The numbers in this table are calculated, not measured: formation energy, density, mean nearest-neighbour distance and effective electron mass for 8 crystals that contain silicon, from optPBE-vdW runs in VASP.

| crystal | structure | formation energy (eV/atom) | density (g/cm³) | mean nearest-neighbour distance (Å) | electron mass (mₑ) |
|---|---|---|---|---|---|
| Si2Te3S | Cm | −0.1677 | 3.8 | 2.3677 | 0.6 |
| SiTeS | Ima2 | −0.3507 | 3.2 | 2.2965 | 0.5 |
| Al2Si2TeS | P2/m | −0.5045 | 3.0 | 2.4130 | 0.4 |
| BaSiO3 | cubic perovskite | −2.7067 | 6.3 | 2.0737 | 0.2 |
| SiBPN4 | R3 | −0.8658 | 2.5 | 1.5025 | 1.6 |
| SiSbTe3 | R-3 | −0.1157 | 5.2 | 2.6330 | 0.1 |
| MgCuAgSiSe4 | I-4 | −0.5179 | 4.6 | 2.4289 | 0.1 |
| Si2TeS3 | Cm | −0.5473 | 2.7 | 2.2243 | 1.0 |

Roughly speaking, effective electron mass runs against density: a higher density mostly goes with a smaller effective electron mass. Not every pair follows it. For Si2Te3S the density is 3.8 g/cm³ and for Al2Si2TeS it is 3.0 g/cm³, but the effective electron mass of Si2Te3S (0.6 mₑ) is larger than that of Al2Si2TeS (0.4 mₑ). On average, the density is 3.2 g/cm³ for the 4 crystals that contain sulfur and 4.7 g/cm³ for the others.